Each of the 10 crystals of space group R3m below was calculated with PET-MAD-S 1.6 in UPET, and the table gives the resulting elastic constant C12, volume per atom and elastic constant C44.

```
crystal     C12 (GPa)  volume per atom (Å³)  C44 (GPa)
InBSbN          47.51                  17.4      12.14
In5As3P2        41.74                  27.3      22.70
TaSi7C8         87.48                  10.8     120.88
Al3GaInAs5      40.10                  24.0      32.25
AlGa5InSb7      29.23                  29.8      23.44
LaCuNCl         48.55                  22.9       3.52
Cd2Sn2Se3S      45.01                  24.4      27.41
MgSnN2          85.21                  14.1      52.67
Si5Ge2C3        55.57                  13.9      77.35
Mg5Te3Se2       29.02                  30.6      12.92
```

In most cases a crystal whose volume per atom is larger than another's has an elastic constant C12 that is lower. Compare In5As3P2 and Al3GaInAs5: the volume per atom is 27.3 Å³ for In5As3P2 and 24.0 Å³ for Al3GaInAs5, while the elastic constant C12 is 41.74 GPa and 40.10 GPa. So here the larger volume per atom goes with the higher elastic constant C12.